The table below lists the effective electron mass, band gap and effective hole mass of 15 crystals of space group Imm2, all calculated with PBEsol in VASP.

```
crystal       electron mass (mₑ)  band gap (eV)  hole mass (mₑ)
Zn3CdHgSe5                 0.047          0.424           0.121
Mg4CdSe4S                  0.185          2.049           0.517
ScAlInN3                   0.516          1.855           0.518
Y3AlInN5                   0.314          0.824           0.502
MgHfAl2O6                  1.003          3.928           1.259
LuYSc2O6                   0.576          3.349           1.067
TiSiGeSnO8                 1.415          1.815           1.538
Mg5TeSe4                   0.181          1.838           0.560
Mg2Cd2SiSnO8               0.255          1.307           1.162
LaSc3Se6                   0.549          0.574           0.434
CsRbSnIBr5                 0.285          0.764           0.853
YGaCu2O4                   0.664          1.239           3.081
Mg4H3F5                    0.637          4.971           1.473
CsRb5O6                    0.645          1.786           2.334
Mg4ZnSe2S3                 0.208          2.378           0.840
```

The largest effective electron mass belongs to TiSiGeSnO8 (1.415 mₑ), the smallest to Zn3CdHgSe5 (0.047 mₑ). There is a rough trend. A larger effective electron mass usually comes with a larger effective hole mass. Compare LaSc3Se6 and Mg4ZnSe2S3: LaSc3Se6 has an effective electron mass of 0.549 mₑ and Mg4ZnSe2S3 one of 0.208 mₑ, so LaSc3Se6 has the larger effective electron mass. Its effective hole mass is smaller, though: 0.434 mₑ for LaSc3Se6, 0.840 mₑ for Mg4ZnSe2S3. Splitting the table: 6 crystals contain oxygen, and their mean effective electron mass is 0.760 mₑ, against 0.325 mₑ for the remaining ones. Keep in mind that PBEsol usually gives band gaps below the measured ones.